Table of volume per atom and density for crystals that contain lutetium

The volume per atom and density were calculated for 11 crystals that contain lutetium. The method is MACE-MPA-0. The program is MACE. The calculations do not give the mean atomic mass. The formula does.

```
crystal        structure  volume per atom (Å³)  mean atomic mass (u)  density (g/cm³)
Lu2CoPtSb2           R3m                  21.6                 141.2            10.85
Lu2NiPtSb2           R3m                  21.8                 141.2            10.77
Lu4CoSn8            Pmm2                  24.2                 131.4             9.03
LuVIn               Fmm2                  21.5                 113.6             8.76
Lu3GaO6               Cm                  13.6                  69.1             8.43
Lu4ScAl2GaO12         R3                  11.7                  53.0             7.54
LuY                 R-3m                  30.8                 131.9             7.11
LuAl2InO6             R3                  10.5                  44.0             6.94
LuAlGaInO6            Cm                  11.9                  48.2             6.74
LuY2ScO6              R3                  13.7                  49.4             5.97
La2LuAlO6             Pm                  17.0                  57.6             5.64
```

The volume per atom is largest for LuY (30.8 Å³) and smallest for LuAl2InO6 (10.5 Å³). Crystals with a larger volume per atom mostly have a higher mean atomic mass. Lu4CoSn8 is an exception. Its volume per atom is larger than that of Lu2CoPtSb2 (24.2 Å³ against 21.6 Å³). But its mean atomic mass is lower: 131.4 u against 141.2 u. Among the crystals, 6 contain oxygen. On average, their volume per atom is 13.1 Å³. The remaining crystals average 24.0 Å³.